The following table contains calculated values of the volume per atom, formation energy and density for 15 crystals that contain carbon. The calculations were carried out in SIESTA with PBEsol.

```json
[
  {"crystal": "VSiC2 (P6_3mc)", "volume per atom (Å³)": 11.0, "formation energy (eV/atom)": 0.0821, "density (g/cm³)": 3.903},
  {"crystal": "ZrSiC2 (R3m)", "volume per atom (Å³)": 13.3, "formation energy (eV/atom)": 0.0038, "density (g/cm³)": 4.468},
  {"crystal": "Ge3Sn4C3 (Imm2)", "volume per atom (Å³)": 20.2, "formation energy (eV/atom)": 0.6796, "density (g/cm³)": 5.982},
  {"crystal": "GeSn2C (Pmm2)", "volume per atom (Å³)": 21.6, "formation energy (eV/atom)": 0.6375, "density (g/cm³)": 6.199},
  {"crystal": "Si5Ge4Pb3C4 (Pm)", "volume per atom (Å³)": 17.7, "formation energy (eV/atom)": 0.4720, "density (g/cm³)": 6.447},
  {"crystal": "Mg2Co3Ni3C2 (P4mm)", "volume per atom (Å³)": 10.6, "formation energy (eV/atom)": -0.1167, "density (g/cm³)": 6.688},
  {"crystal": "TiMoC (R3m)", "volume per atom (Å³)": 12.5, "formation energy (eV/atom)": -0.4783, "density (g/cm³)": 6.911},
  {"crystal": "NbVC2 (R-3m)", "volume per atom (Å³)": 10.0, "formation energy (eV/atom)": -0.5757, "density (g/cm³)": 6.983},
  {"crystal": "TiNb5C5 (Cm)", "volume per atom (Å³)": 11.8, "formation energy (eV/atom)": -0.7795, "density (g/cm³)": 7.298},
  {"crystal": "TiRuCN (R3m)", "volume per atom (Å³)": 9.9, "formation energy (eV/atom)": -0.6076, "density (g/cm³)": 7.333},
  {"crystal": "TaSiC (P3_212)", "volume per atom (Å³)": 11.8, "formation energy (eV/atom)": 0.3291, "density (g/cm³)": 10.348},
  {"crystal": "Ta2Nb3CN4 (Cm)", "volume per atom (Å³)": 10.8, "formation energy (eV/atom)": -1.3340, "density (g/cm³)": 10.895},
  {"crystal": "Ta3NbC4 (Cmmm)", "volume per atom (Å³)": 11.0, "formation energy (eV/atom)": -0.7107, "density (g/cm³)": 12.924},
  {"crystal": "ZrTa5C6 (P-3m1)", "volume per atom (Å³)": 11.2, "formation energy (eV/atom)": -0.7798, "density (g/cm³)": 13.181},
  {"crystal": "Ta4C3N (Pm-3m)", "volume per atom (Å³)": 10.9, "formation energy (eV/atom)": -0.8711, "density (g/cm³)": 14.747}
]
```

Ge3Sn4C3 is found to have the highest formation energy in the table (0.6796 eV/atom), while Ta2Nb3CN4 has the lowest (-1.3340 eV/atom). A higher formation energy tends to go with a lower density in this table.

TaSiC and TiMoC run against this tendency. Although TaSiC has the higher formation energy (0.3291 eV/atom, compared with -0.4783 eV/atom for TiMoC), its density of 10.348 g/cm³ is higher than the 6.911 g/cm³ of TiMoC. The formation energy is nearly the same for TiNb5C5 and ZrTa5C6, at -0.7795 eV/atom and -0.7798 eV/atom. Their density, however, is 7.298 g/cm³ and 13.181 g/cm³.